We calculated the maximum atomic spin moment and maximum gap near the Fermi level of 7 nitrogen vacancies in crystals that contain nitrogen with PBEsol, using CP2K, and list them in the following table.

| crystal | crystal structure | defect | max. spin moment of an atom (μB) | max. gap near the Fermi level (eV) |
|---|---|---|---|---|
| ScAl2GaN4 | Pm | N vacancy (next to 1 Al, 1 Ga and 2 Sc), cell of 31 atoms | 0.30 | 1.333 |
| LiH2N | I-4 | N vacancy, cell of 31 atoms | 0.23 | 2.705 |
| PdN2O6 | – | N vacancy, sheet, cell of 35 atoms | 0.35 | 0.918 |
| Si3N4 | P6_3/m | N vacancy (site 2 of 2), cell of 27 atoms | 0.26 | 2.242 |
| TaNbAl2N4O2 | P1 | N vacancy (site 1 of 4), cell of 29 atoms | 0.44 | 1.506 |
| GaAl3N4 | P-43m | N vacancy, cell of 31 atoms | 0.28 | 2.495 |
| Al2GaN3 | Cmc2_1 | N vacancy (site 3 of 3), cell of 47 atoms | 0.25 | 2.512 |

Across the table, a larger maximum gap near the Fermi level generally occurs with a smaller maximum atomic spin moment. The N vacancy in TaNbAl2N4O2 runs against this trend: its maximum gap near the Fermi level is larger than that of the N vacancy in ScAl2GaN4 (1.506 eV against 1.333 eV), yet its maximum atomic spin moment is larger (0.44 μB against 0.30 μB).